Crystals of space group P2/m that contain rhodium: calculated lattice parameter a and formation energy

The values in the table were obtained from PBE calculations in VASP and cover the lattice parameter a and formation energy of 7 crystals of space group P2/m that contain rhodium. The mean atomic mass in the table was not a result of the calculations but followed from the formula of each crystal.

```
crystal      a (Å)  mean atomic mass (u)  formation energy (eV/atom)
RhIr3O8      4.541                    67                       -0.82
Pt3RhO8      4.602                    68                       -0.58
RhRu         4.684                   102                        0.00
Sc4FeCo3Rh4  4.811                    69                       -0.54
Sc4Fe3CoRh4  4.816                    68                       -0.54
Au3Pd2Pt2Rh  4.939                   162                        0.02
ZnCo4Rh11    6.350                    90                        0.40
```

On the whole, the formation energy was higher where the lattice parameter a was larger, although the tendency was not strict. Comparing Sc4Fe3CoRh4 with RhRu went against the tendency: the lattice parameter a of Sc4Fe3CoRh4 was larger (4.816 Å against 4.684 Å), yet its formation energy was lower (-0.54 eV/atom against 0.00 eV/atom). In this set, the lattice parameter a was largest for ZnCo4Rh11, with 6.350 Å, and smallest for RhIr3O8, with 4.541 Å.